Crystals of space group P2_1/m that contain sulfur: calculated lattice parameter b and volume per atom

The table lists the lattice parameter b and volume per atom of 9 crystals of space group P2_1/m that contain sulfur, as calculated at the r2SCAN+rVV10 level with VASP.

```
crystal	b (Å)	volume per atom (Å³)
GeSnSeS	3.8981	24.28
HfS2	3.7786	19.71
HfSeS	3.6885	23.90
ZrS3	3.6373	20.90
HfS3	3.5890	20.33
CrCoS2Br2	3.4422	20.87
TiS3	3.4068	18.56
W2Se3S	3.2648	20.07
Mo2SeS3	3.2065	18.77
```

A tendency is observed for the volume per atom to be larger where the lattice parameter b is larger. A departure from this tendency is seen for HfS2 and CrCoS2Br2. Although the lattice parameter b of HfS2 (3.7786 Å) is larger than that of CrCoS2Br2 (3.4422 Å), its volume per atom is smaller, at 19.71 Å³ against 20.87 Å³.